# Table of substitution energy, change in volume per atom and distance to the site's neighbours for boron-doped crystals

The following table gives the substitution energy, change in volume per atom and distance to the site's neighbours for 21 boron-doped crystals. The values are results of PET-OMat-S calculations run in UPET 0.3.1.

```
crystal     crystal structure                                                              defect  substitution energy (eV)  change in volume (%)  mean distance to neighbours (Å)
TaSi5C6                  P3m1                                           B-doped, cell of 48 atoms                      1.85                 1.028                           1.9436
Si3GeC2                C222_1                                           B-doped, cell of 24 atoms                      0.26                 1.529                           2.0035
MgZnO2                   Amm2                                           B-doped, cell of 24 atoms                      1.19                 2.325                           2.0060
TaNb2N3                   R32   B-doped, −1% biaxial strain in the (0001) plane, cell of 24 atoms                      2.73                 0.448                           2.2397
SiC7                    P-42m  B-doped, +0.8% biaxial strain in the (001) plane, cell of 32 atoms                      0.33                 0.290                           1.7178
ZnGeAs2                 I-42d                                           B-doped, cell of 32 atoms                      0.91                -3.540                           2.1490
Mg4CdO5                  I4/m                                           B-doped, cell of 40 atoms                     -0.18                -0.545                           2.0314
Si3Sn2C5                 P3m1                                           B-doped, cell of 30 atoms                      1.05                 1.459                           2.0281
Si5Ge3                   P3m1                                           B-doped, cell of 32 atoms                      0.76                -2.485                           2.1444
TaCrMoC3                 P3m1   B-doped, +1% biaxial strain in the (0001) plane, cell of 24 atoms                     -0.77                -0.144                           2.2035
Zr2CN                    R-3m                                           B-doped, cell of 32 atoms                      1.02                 0.675                           2.3588
TiAl2Mo3C2               P3m1                                           B-doped, cell of 32 atoms                      0.57                 0.626                           2.1493
Si4Ge5Sn                   Cm                                           B-doped, cell of 30 atoms                      0.74                -2.884                           2.1537
Si3Ge                   P-4m2                                           B-doped, cell of 32 atoms                      0.47                -2.695                           2.0817
Al4Cu3                   C2/m                                           B-doped, cell of 35 atoms                      1.78                -0.535                           2.6758
ZrTiCN                   P4mm                                           B-doped, cell of 32 atoms                      0.79                 0.646                           2.2510
SiGe5Sn2                  I-4                                           B-doped, cell of 32 atoms                      0.80                -2.969                           2.1531
Si5Sn                   P-3m1                                           B-doped, cell of 36 atoms                      0.18                -2.264                           2.1994
SiO2                   P3_221                                           B-doped, cell of 27 atoms                      4.05                -3.514                           1.4729
LaC2                   I4/mmm                                           B-doped, cell of 24 atoms                      0.88                 1.033                           1.4158
Si11Ge                   P3m1                                           B-doped, cell of 48 atoms                      0.67                -1.645                           2.1077
```

The largest distance to the site's neighbours in the table belongs to B-doped Al4Cu3 (2.6758 Å), whereas the smallest distance to the site's neighbours is found for B-doped LaC2 (1.4158 Å). The change in volume per atom and the distance to the site's neighbours do not appear to be related in any systematic way for these crystals. The defects are neutral, and their energies are for atoms exchanged with the pure elements.